Computed band gap and Debye temperature for crystals that contain silicon

Using PBE in VASP, we calculated the band gap and Debye temperature of 7 crystals that contain silicon, and the results are collected in the table below.

| crystal | band gap (eV) | elastic Debye temperature (K) |
|---|---|---|
| HfVSi2 (Pmmm) | 0.0 | 363.0 |
| HfPtRuSi2 (I-4m2) | 0.0 | 368.8 |
| V4Co4Si3Sn (P-43m) | 0.5 | 520.6 |
| Si3N4 (I-43d) | 4.0 | 1023.9 |
| Ti4NiPt3Si4 (P-43m) | 0.8 | 397.6 |
| Si7Sn (P-4m2) | 0.3 | 501.3 |
| Ni2HgSi (P4/mmm) | 0.0 | 278.7 |

As a loose trend, the band gap is larger in those crystals whose Debye temperature is higher. One pair that breaks the pattern is V4Co4Si3Sn and Ti4NiPt3Si4. Although V4Co4Si3Sn has a higher Debye temperature (520.6 K, compared with 397.6 K for Ti4NiPt3Si4), its band gap is smaller (0.5 eV, compared with 0.8 eV).